**Net spin moment per atom and degree of spin polarisation near the Fermi level of crystals that contain calcium**

Calculations with LDA, run in FLEUR MaX-R8.1, supply the net spin moment per atom and degree of spin polarisation near the Fermi level of the 7 crystals that contain calcium in the table. We take the geometries from an earlier relaxation with PBEsol. The calculations play no part in the mean atomic mass, which the formula already gives.

```json
[
  {"crystal": "CaMn2Te3 (P-3m1)", "mean atomic mass (u)": 88.8, "net moment per atom (μB)": 1.517, "degree of spin polarisation (%)": 8.89},
  {"crystal": "Ba2CaOsO6 (Fm-3m)", "mean atomic mass (u)": 60.1, "net moment per atom (μB)": 0.034, "degree of spin polarisation (%)": 9.34},
  {"crystal": "CaMnBi2 (P4/nmm)", "mean atomic mass (u)": 128.2, "net moment per atom (μB)": 0.840, "degree of spin polarisation (%)": 13.63},
  {"crystal": "CaMn2Se3 (P-3m1)", "mean atomic mass (u)": 64.5, "net moment per atom (μB)": 1.564, "degree of spin polarisation (%)": 27.17},
  {"crystal": "CaMn2Sb2 (P-3m1)", "mean atomic mass (u)": 78.7, "net moment per atom (μB)": 1.092, "degree of spin polarisation (%)": 32.93},
  {"crystal": "CaMn2S3 (P-3m1)", "mean atomic mass (u)": 41.0, "net moment per atom (μB)": 1.512, "degree of spin polarisation (%)": 36.39},
  {"crystal": "CaMn2Bi2 (P-3m1)", "mean atomic mass (u)": 113.6, "net moment per atom (μB)": 1.509, "degree of spin polarisation (%)": 52.48}
]
```

At the top of the range in net spin moment per atom stands CaMn2Se3 with 1.564 μB. At the bottom stands Ba2CaOsO6 with 0.034 μB. Across the table, the net spin moment per atom and the mean atomic mass appear unrelated.